Effective electron mass, density and longitudinal speed of sound for a set of crystals that contain magnesium

The table lists the effective electron mass, density and longitudinal speed of sound of 6 crystals that contain magnesium, calculated with PBE+D3(BJ) in VASP 6.6.1. The mean atomic mass in the table is fixed by the formula of each crystal, so no calculation is needed for it.

\begin{tabular}{lrrrr}
\hline
crystal & mean atomic mass (u) & electron mass (mₑ) & density (g/cm³) & longitudinal speed of sound (km/s) \\
\hline
CaMgHN (I4\_1md) & 19.85 & 0.8 & 2.54 & 7.7 \\
Li2MgO2 (P-3m1) & 14.04 & 0.5 & 2.81 & 9.3 \\
Mg3CdO4 (P-43m) & 31.17 & 0.3 & 4.00 & 6.4 \\
Mg2PBr (R3m) & 39.87 & 0.2 & 2.50 & 4.3 \\
Mg2AsI (R3m) & 62.61 & 0.2 & 3.39 & 3.4 \\
MgHgS2 (P3m1) & 72.25 & 0.1 & 4.99 & 4.0 \\
\hline
\end{tabular}

With 9.3 km/s, the longitudinal speed of sound of Li2MgO2 is the highest in the table. The longitudinal speed of sound of Mg2AsI, 3.4 km/s, is the lowest. Crystals with a higher mean atomic mass tend to have a lower longitudinal speed of sound, though not without exception. Not every pair follows the tendency. MgHgS2 has the higher mean atomic mass (72.25 u, compared with 62.61 u for Mg2AsI), yet its longitudinal speed of sound is higher (4.0 km/s, compared with 3.4 km/s).